Calculated gap between filled and empty levels, distance to the site's neighbours and change in volume per atom for point defects in crystals that contain oxygen

For 10 point defects in crystals that contain oxygen, the gap between filled and empty levels, distance to the site's neighbours and change in volume per atom were calculated with PBE. The calculations were done in VASP 6.6.1. The table shows the results.

| crystal | crystal structure | defect | gap between filled and empty levels (eV) | mean distance to neighbours (Å) | change in volume (%) |
|---|---|---|---|---|---|
| LiAsO3 | R-3 | 12.5% Sn | 0.000 | 2.073 | 2.95 |
| AlIn3O6 | R3 | Zr-doped, cell of 40 atoms | 0.000 | 2.113 | 3.74 |
| Si3GeO8 | Cmmm | B-doped, cell of 24 atoms | 0.000 | 1.957 | 2.32 |
| HfGeSn2O8 | Cmm2 | Sb-doped, cell of 24 atoms | 0.000 | 2.114 | 1.39 |
| HfSnO4 | Cmmm | W-doped, +1.6% biaxial strain in the (100) plane, cell of 24 atoms | 0.115 | 2.004 | 0.59 |
| VAlO4 | P6_3mc | Pb-doped, cell of 36 atoms | 0.275 | 2.198 | 3.77 |
| TiVO3 | R3c | Zr-doped, cell of 40 atoms | 0.327 | 2.119 | 1.67 |
| BaTiO3 | Amm2 | 16.7% Ni | 0.577 | 1.924 | -1.55 |
| In2O3 | R-3c | Ga-doped, cell of 30 atoms | 0.981 | 2.082 | -2.11 |
| KLiNb2O6 | R3 | Ta-doped, cell of 30 atoms | 4.018 | 1.905 | 0.12 |

In most cases, a larger change in volume per atom goes with a smaller gap between filled and empty levels. Comparing Pb-doped VAlO4 and Sb-doped HfGeSn2O8 shows an exception. The change in volume per atom is larger for Pb-doped VAlO4 (3.77 %) than for Sb-doped HfGeSn2O8 (1.39 %). The gap between filled and empty levels, however, is larger for Pb-doped VAlO4 (0.275 eV) than for Sb-doped HfGeSn2O8 (0.000 eV). Zr-doped TiVO3 and W-doped HfSnO4 also do not follow the tendency. Of the two, Zr-doped TiVO3 has the larger change in volume per atom, 1.67 % compared with 0.59 %. Its gap between filled and empty levels, however, is larger. It is 0.327 eV for Zr-doped TiVO3 and 0.115 eV for W-doped HfSnO4.